### Crystals of space group I-4m2 compared by Debye temperature, mean nearest-neighbour distance and lattice thermal conductivity at 300 K

For 9 crystals of space group I-4m2, we calculated the Debye temperature, mean nearest-neighbour distance and lattice thermal conductivity at 300 K with PET-OMat-S+D3(BJ), using UPET. The results are collected in the table that follows.

```
crystal     elastic Debye temperature (K)  mean nearest-neighbour distance (Å)  lattice thermal conductivity at 300 K (W/(m K))
Mg3TeSe2                            211.4                               2.6072                                             6.97
Zn2HgTe2Se                          190.3                               2.6002                                             1.35
MgZn2Te2Se                          213.9                               2.5855                                             7.06
Al2InAsP2                           371.5                               2.4167                                            27.66
Al2GaAsP2                           434.8                               2.3794                                            41.87
Al2BAsP2                            519.5                               2.2221                                            26.82
Al2GaP2N                            554.4                               2.1539                                            29.70
NbGaO4                              416.4                               1.9819                                             4.94
NbAlO4                              554.1                               1.9338                                            12.02
```

There is a general tendency in the table for a larger mean nearest-neighbour distance to go along with a lower Debye temperature. The tendency does not hold everywhere. Compared with NbGaO4, Al2BAsP2 has a larger mean nearest-neighbour distance (2.2221 Å against 1.9819 Å) but a higher Debye temperature (519.5 K against 416.4 K). The mean nearest-neighbour distance ranges from 1.9338 Å for NbAlO4 up to 2.6072 Å for Mg3TeSe2.